## Crystals that contain titanium compared by mean nearest-neighbour distance and density of states near the Fermi level

Calculations with AM05 in VASP give the mean nearest-neighbour distance and density of states near the Fermi level of 13 crystals that contain titanium, collected in the table below. The mean atomic mass is not a result of the calculations. It follows directly from the chemical formula.

| crystal | mean nearest-neighbour distance (Å) | mean atomic mass (u) | DOS within 0.2 eV of the Fermi level (states/eV per atom) |
|---|---|---|---|
| TiC (P6_3mc) | 2.023 | 30 | 0.1 |
| Ti2AlN (P6_3/mmc) | 2.249 | 34 | 0.5 |
| TiAl2CoNi2 (Amm2) | 2.459 | 46 | 0.6 |
| Ti5Ru3 (P4/mmm) | 2.621 | 68 | 0.7 |
| HfTi2WSi4 (Pm) | 2.476 | 71 | 0.5 |
| TiPtSi2 (Pmmm) | 2.602 | 75 | 0.5 |
| TiNbAl2Ru4 (P4/mmm) | 2.623 | 75 | 0.6 |
| TiPdGe (P4/nmm) | 2.562 | 76 | 0.8 |
| TiAlWMo (F-43m) | 2.705 | 89 | 1.0 |
| TiAlRuW (F-43m) | 2.675 | 90 | 1.2 |
| Ti3Ir3Si2Ge (P-62m) | 2.486 | 94 | 0.7 |
| TiAu (CsCl type) | 2.783 | 122 | 1.7 |
| Ti3W5 (R32) | 2.576 | 133 | 1.1 |

As a rule, mean atomic mass and density of states near the Fermi level rise together in this table. Not every pair fits. With a mean atomic mass of 75 u, TiPtSi2 is ahead of TiAl2CoNi2 at 46 u, but its density of states near the Fermi level of 0.5 states/eV per atom is lower than the 0.6 states/eV per atom of TiAl2CoNi2. TiAu tops the list for density of states near the Fermi level with 1.7 states/eV per atom, while TiC comes last with 0.1 states/eV per atom.